### Computed minimum direct gap and mean nearest-neighbour distance for a set of crystals that contain oxygen

The table lists 11 crystals that contain oxygen with their minimum direct gap and mean nearest-neighbour distance, calculated with PBEsol in VASP 6.6.1.

| crystal | structure | minimum direct gap (eV) | mean nearest-neighbour distance (Å) |
|---|---|---|---|
| NbAl2SbO8 | Cm | 3.09 | 1.8599 |
| VZn2AsO7 | C2/m | 2.48 | 1.7791 |
| Sc3Zn2Ga3CdO12 | Cm | 2.17 | 1.9769 |
| LaSc3B4O12 | R32 | 4.42 | 1.5361 |
| MgZn4O5 | I-4 | 1.10 | 1.9704 |
| ZrSiO4 | P-3m1 | 4.06 | 1.7477 |
| K2SnPbO4 | P-6m2 | 1.21 | 2.2103 |
| AlSbO4 | P-42_1m | 2.32 | 1.9023 |
| LaYSiGeO7 | P1 | 4.33 | 1.7965 |
| Ca3Ti2SnO9 | Cmmm | 2.73 | 2.0498 |
| SnO2 | C2/m | 1.09 | 1.9981 |

The minimum direct gap of LaSc3B4O12, 4.42 eV, is the largest minimum direct gap in the table. At the other end stands SnO2 with 1.09 eV. As a rule, the minimum direct gap falls as the mean nearest-neighbour distance rises in this table. Ca3Ti2SnO9 and MgZn4O5 run against this. Ca3Ti2SnO9 has the larger mean nearest-neighbour distance (2.0498 Å against 1.9704 Å), but its minimum direct gap, 2.73 eV, is larger than the 1.10 eV of MgZn4O5. A further exception is found for NbAl2SbO8 and VZn2AsO7: NbAl2SbO8 has the larger mean nearest-neighbour distance (1.8599 Å against 1.7791 Å), yet its minimum direct gap is larger than that of VZn2AsO7 (3.09 eV against 2.48 eV). VZn2AsO7 and LaYSiGeO7 have nearly the same mean nearest-neighbour distance (1.7791 Å and 1.7965 Å) but clearly different minimum direct gaps (2.48 eV and 4.33 eV). Split by whether they contain tin, the crystals give mean minimum direct gaps of 1.68 eV (3 crystals) and 3.00 eV (the rest).